## Crystals of space group P2_1/m: mean nearest-neighbour distance and net spin moment per atom

Here are 14 crystals of space group P2_1/m, with their mean nearest-neighbour distance and net spin moment per atom as calculated with PBE using VASP. The mean atomic mass is not a result of the calculations. It follows directly from the chemical formula.

\begin{tabular}{lrrr}
\hline
crystal & mean atomic mass (u) & mean nearest-neighbour distance (Å) & net moment per atom (μB) \\
\hline
EuZnAlP2 & 61.25 & 2.5276 & 1.40 \\
Mn2CuAgAs2 & 71.86 & 2.4972 & 0.00 \\
Ti4CoNiCu2 & 54.52 & 2.5443 & 0.14 \\
CoCuAg & 76.78 & 2.5209 & 0.55 \\
CrNi6Mo & 62.51 & 2.4787 & 0.19 \\
Ca2FeSbO6 & 35.38 & 2.0711 & 0.47 \\
FeCo & 57.39 & 2.4276 & 2.18 \\
LiV2O4 & 24.69 & 1.9350 & 0.43 \\
CoNiCuSn & 74.97 & 2.5704 & 0.32 \\
TiVO4 & 27.13 & 1.7979 & 0.17 \\
Ni2TeO & 65.25 & 2.1861 & 0.08 \\
MnCoB2 & 33.87 & 1.9615 & 0.49 \\
FeCoB2 & 34.10 & 1.9587 & 0.27 \\
Hf2TiMoSi2 & 92.83 & 2.6143 & 0.09 \\
\hline
\end{tabular}

Looking at net spin moment per atom alone, FeCo leads with 2.18 μB, and Mn2CuAgAs2 trails with 0.00 μB. Set side by side, the net spin moments per atom and mean atomic masses in the table do not follow each other in any obvious way.